Calculations with PBEsol in VASP gave the volume per atom and formation energy shown here for 12 crystals of space group P-6m2.

| crystal | volume per atom (Å³) | formation energy (eV/atom) |
|---|---|---|
| Zr5TiN6 | 11.405 | -1.8788 |
| Y5AlAs6 | 28.300 | -1.0348 |
| NbCuAg2O4 | 13.061 | -1.0251 |
| Ba2Ag2BiP | 28.931 | -0.6460 |
| TaV2C3 | 11.307 | -0.3574 |
| Zr3Ta2C5 | 12.408 | -0.1995 |
| ZnCr4GeC2 | 10.770 | -0.1214 |
| TiRu6Mo | 13.782 | -0.1169 |
| Zn3AsP | 19.495 | -0.0776 |
| Ag3Au | 16.707 | -0.0213 |
| In2BiSb3 | 27.635 | 0.0604 |
| AlAu2BC2 | 12.296 | 0.9179 |

The largest volume per atom in the table belongs to Ba2Ag2BiP (28.931 Å³), the smallest volume per atom to ZnCr4GeC2 (10.770 Å³). No clear relation between volume per atom and formation energy is seen in this table. Splitting the table into the 4 crystals that contain carbon and the rest gives a mean volume per atom of 11.695 Å³ for the first group and 19.915 Å³ for the second. Zr5TiN6 and TaV2C3 have nearly the same volume per atom (11.405 Å³ and 11.307 Å³), but their formation energy differs clearly: -1.8788 eV/atom and -0.3574 eV/atom.